**Calculated minimum direct gaps for crystals that contain indium**

The table below lists minimum direct gaps for 19 crystals that contain indium, calculated with PBEsol in GPAW. All structures had been relaxed with PBE before these calculations. Unlike the other columns, mean atomic mass follows from the formula alone.

```
crystal    structure  mean atomic mass (u)  minimum direct gap (eV)
Ga3InN4         P3m1                 47.50                     0.39
AlGaInP3        Imm2                 50.74                     1.30
Sc2InN3         Immm                 41.13                     1.59
ScAlIn2O6         R3                 39.76                     2.37
ScInO3           R32                 41.55                     2.91
InAlN2        P4/nmm                 42.45                     1.58
Al2InN3           Cm                 35.13                     1.72
GaInCu2O4      P-3m1                 46.95                     0.81
Sc2GaInO6      P-6m2                 37.04                     2.35
Sc2InN3         C2/m                 41.13                     1.13
ScAlIn2O6         Cm                 39.76                     2.09
Y2ScInN4        Pmmm                 49.20                     0.60
Ga4InP5         Imm2                 54.86                     1.16
Ga2InN3         Imm2                 49.38                     0.58
InF3            R-3c                 42.95                     3.90
SrIn2SbP      P6_3mc                 94.00                     0.35
Al3InN4           Pm                 31.47                     1.96
Al2GaInO6         R3                 33.45                     2.85
In2Si2O7        C2/m                 36.16                     2.64
```

The table shows a tendency for minimum direct gap to be smaller where mean atomic mass is higher. An exception: InF3 has a mean atomic mass of 42.95 u against 35.13 u for Al2InN3, so the higher value, but a minimum direct gap of 3.90 eV against 1.72 eV, which is larger. The mean atomic mass of ScInO3 is 41.55 u, close to 41.13 u for Sc2InN3 (C2/m). Their minimum direct gap values, 2.91 eV and 1.13 eV, are clearly apart. Minimum direct gap is largest for InF3 (3.90 eV) and smallest for SrIn2SbP (0.35 eV). Mean minimum direct gap is 2.29 eV for the 7 crystals that contain oxygen and 1.35 eV for the rest.